For 15 crystals of space group C2/c, the table shows the band gaps. These were obtained from PBE0@PBE calculations in GPAW 26.7.0. These calculations start from structures relaxed with PBE. The mean atomic mass is not a result of the calculations. It follows from the formula.

```
crystal  mean atomic mass (u)  band gap (eV)
CaAlF5                   23.2         10.177
Li2CO3                   12.3          8.036
ZnP2O6                   24.8          7.471
MgSiO3                   20.1          7.116
LiTaO3                   47.2          6.809
YTaO4                    55.6          6.629
LiNbO3                   29.6          6.306
GeO2                     34.9          6.008
SrC2                     37.2          4.310
Y2InN3                   55.8          2.821
LiBiO3                   52.8          2.808
K3GaP2                   41.5          2.577
Cs3GaP2                  88.4          2.426
Rb3GaP2                  64.7          2.398
Si5Sn3                   62.1          1.521
```

In most cases, a higher mean atomic mass goes with a smaller band gap. Compare LiTaO3 with GeO2. The mean atomic mass is higher for LiTaO3 (47.2 u) than for GeO2 (34.9 u). Still, the band gap of LiTaO3 is larger, at 6.809 eV against 6.008 eV. Among the crystals, 3 contain gallium. Their mean band gap is 2.467 eV, against 5.834 eV for the rest. Along K3GaP2 2.577 eV, Rb3GaP2 2.398 eV, Cs3GaP2 2.426 eV, one element is replaced by the next one down its group. The band gap follows no steady direction. The mean atomic mass is almost equal for YTaO4 (55.6 u) and Y2InN3 (55.8 u). The band gap, however, is 6.629 eV for YTaO4 and 2.821 eV for Y2InN3.